The following table covers 9 chlorine-doped crystals. The distance to the site's neighbours, substitution energy and change in volume per atom given there were calculated in UPET 0.3.1 with PET-OMAD-S.

```
crystal,crystal structure,defect,mean distance to neighbours (Å),substitution energy (eV),change in volume (%)
PdTe2,Pa-3,"Cl-doped, cell of 24 atoms",2.851,-0.084,-1.0
In2Se3,P6_1,"Cl-doped, cell of 30 atoms",2.814,-0.660,-1.0
Zr3TiC4,Pm-3m,"Cl-doped, cell of 32 atoms",2.460,-0.276,2.7
Zn5CdS6,P3m1,"Cl-doped, cell of 36 atoms",2.644,0.768,1.5
PbS,rock salt,"Cl-doped, cell of 32 atoms",3.081,-0.378,0.7
LaRu3B2,P6/mmm,"Cl-doped, cell of 36 atoms",2.277,1.735,1.7
Ta3NbC4,Cmmm,"Cl-doped, cell of 32 atoms",2.498,2.312,3.1
Zr3TiN4,P4/mmm,"Cl-doped, cell of 32 atoms",2.459,4.013,3.3
ZnHgS2,P6_3mc,"Cl-doped, cell of 32 atoms",2.737,0.084,1.7
```

The change in volume per atom and the distance to the site's neighbours tend to move in opposite directions: crystals with a larger change in volume per atom mostly show a smaller distance to the site's neighbours. This does not hold for Cl-doped Ta3NbC4 and Cl-doped LaRu3B2. The change in volume per atom of Cl-doped Ta3NbC4 is larger, at 3.1 % against 1.7 %, but its distance to the site's neighbours is larger, at 2.498 Å against 2.277 Å.